Calculated shear modulus and elastic constant C33 of crystals that contain carbon

The following entries cover 15 crystals that contain carbon. Their shear modulus and elastic constant C33 are calculated values, obtained with PET-OMAD-S in UPET. The column of mean atomic mass is fixed by the formula of each crystal and is not a computed result.

```
crystal      structure  shear modulus (GPa)  C33 (GPa)  mean atomic mass (u)
SiPb2C           P-4m2                   28         86                 113.6
Y6InPbC2        P4/mmm                   66        177                  87.9
Si5Ge4Sn3C4       P3m1                   47        214                  52.2
Ti4HgPbC2        P-6m2                   74        217                  77.9
GePbC2           P-4m2                   79        217                  76.0
BaAl2C2          P-3m1                   76        235                  43.1
Si4SnC5          I-4m2                  147        346                  29.1
Si3Pb2C5           R3m                   87        347                  55.9
Ta2Nb2BC         P-3m1                   81        354                  95.1
Nb6WAs5C2         P3m1                  110        403                  81.4
ZrNbWC3           P3m1                  157        439                  67.3
ZrTa5C6          P-3m1                  162        442                  89.0
TaNb2V3C6          P-6                  108        566                  49.3
TiTaCN            P3m1                  155        583                  63.7
HfTa2C3         I4/mmm                  163        639                  96.1
```

Of the crystals listed, HfTa2C3 has the highest shear modulus, at 163 GPa, and SiPb2C the lowest, at 28 GPa. As a rule, though not without exceptions, the crystals whose elastic constant C33 is higher also have the higher shear modulus. Compared with Si4SnC5, Ta2Nb2BC has the higher elastic constant C33 (354 GPa against 346 GPa) and yet the lower shear modulus (81 GPa against 147 GPa). Although the elastic constant C33 of Si4SnC5 (346 GPa) is close to that of Si3Pb2C5 (347 GPa), the shear modulus is 147 GPa for the one and 87 GPa for the other.